The table below lists the mean nearest-neighbour distance and density of 10 crystals that contain germanium, as calculated with PBEsol in VASP.

| crystal | mean nearest-neighbour distance (Å) | density (g/cm³) |
|---|---|---|
| Pt3Ge2 (Cmcm) | 2.56 | 15.18 |
| Zn3Pd3GeSn (Pm) | 2.66 | 9.61 |
| CoGe (CsCl type) | 2.50 | 9.13 |
| Co3Pt2Si3Ge2 (P3m1) | 2.35 | 8.91 |
| BaNi2GeAs (Cm) | 2.52 | 6.83 |
| Ge5Te2Se3 (R-3m) | 2.83 | 6.13 |
| TiGe3O8 (Cmmm) | 1.90 | 5.63 |
| SiGe5C4 (Cm) | 2.00 | 5.54 |
| Si5Ge7 (R3) | 2.39 | 4.18 |
| Mg3ZnSi2Ge2O12 (P1) | 1.75 | 4.17 |

- The table shows a broad tendency for the mean nearest-neighbour distance to follow the density: where the density is higher, the mean nearest-neighbour distance is usually larger too.
- CoGe departs from this tendency. Its density is higher than that of Ge5Te2Se3 (9.13 g/cm³ against 6.13 g/cm³), yet its mean nearest-neighbour distance is smaller (2.50 Å against 2.83 Å).
- A similar density does not guarantee a similar mean nearest-neighbour distance: Si5Ge7 and Mg3ZnSi2Ge2O12, at 4.18 g/cm³ and 4.17 g/cm³, have a mean nearest-neighbour distance of 2.39 Å and 1.75 Å respectively.

Calculations such as these do not indicate whether all of the crystals can be made. Certain of them exist solely on paper.